The calculations covered 8 point defects in crystals that contain silicon. They were done in VASP with revTPSS. The table records the maximum atomic spin moment and maximum gap near the Fermi level for each. Before these calculations, the structures were relaxed with PBEsol.

| crystal | crystal structure | defect | max. spin moment of an atom (μB) | max. gap near the Fermi level (eV) |
|---|---|---|---|---|
| Zn2SiSnO6 | P2_1/c | Ga-doped, cell of 40 atoms | 0.075 | 2.10 |
| SiGe4SnN8 | C2/m | Ga-doped, cell of 28 atoms | 0.102 | 1.50 |
| SiGeN2O | Cm | N vacancy (next to 1 Ge and 2 Si), cell of 29 atoms | 0.165 | 1.64 |
| Si2GeN4 | Pm | Sb-doped, cell of 28 atoms | 0.191 | 1.85 |
| Si3N4 | P6_3/m | 12.5% C | 0.348 | 2.70 |
| SiGeO4 | P-42_1m | 12.5% N | 0.558 | 2.13 |
| Si2GeO6 | C2 | Ge vacancy, cell of 35 atoms | 0.742 | 3.43 |
| HfSiO4 | I4_1/amd | Nb-doped, cell of 36 atoms | 0.878 | 3.24 |

We saw a tendency in the table. Where the maximum atomic spin moment was larger, the maximum gap near the Fermi level was mostly larger too. The N vacancy in SiGeN2O went against this. Its maximum atomic spin moment was larger than that of Ga-doped Zn2SiSnO6 (0.165 μB against 0.075 μB). Yet its maximum gap near the Fermi level was smaller: 1.64 eV against 2.10 eV.

The 4 crystals that contain nitrogen had a mean maximum atomic spin moment of 0.201 μB. The others averaged 0.563 μB. Nb-doped HfSiO4 had the largest maximum atomic spin moment in the table, 0.878 μB. Ga-doped Zn2SiSnO6 had the smallest, 0.075 μB.